**Computed effective hole mass and Poisson's ratio for a set of crystals with the rock-salt structure**

This table summarises the effective hole mass and Poisson's ratio of 6 crystals with the rock-salt structure. Each value comes from an r2SCAN calculation run in GPAW 26.7.0.

```
crystal,hole mass (mₑ),Poisson's ratio
SrTe,0.391,0.237
MgSe,0.405,0.215
CaSe,0.436,0.220
SrSe,0.471,0.228
BaSe,0.508,0.250
BaS,0.597,0.253
```

Of the crystals listed, BaS has the largest effective hole mass (0.597 mₑ) and SrTe the smallest (0.391 mₑ). Sorting the table by effective hole mass shows the Poisson's ratio generally increasing as well, with some exceptions.

Compare CaSe with SrTe: the former has the larger effective hole mass, at 0.436 mₑ against 0.391 mₑ, but its Poisson's ratio of 0.220 is lower than the 0.237 of SrTe. Along MgSe 0.405 mₑ, CaSe 0.436 mₑ, SrSe 0.471 mₑ, BaSe 0.508 mₑ, one element moves down its group and the effective hole mass grows at each step.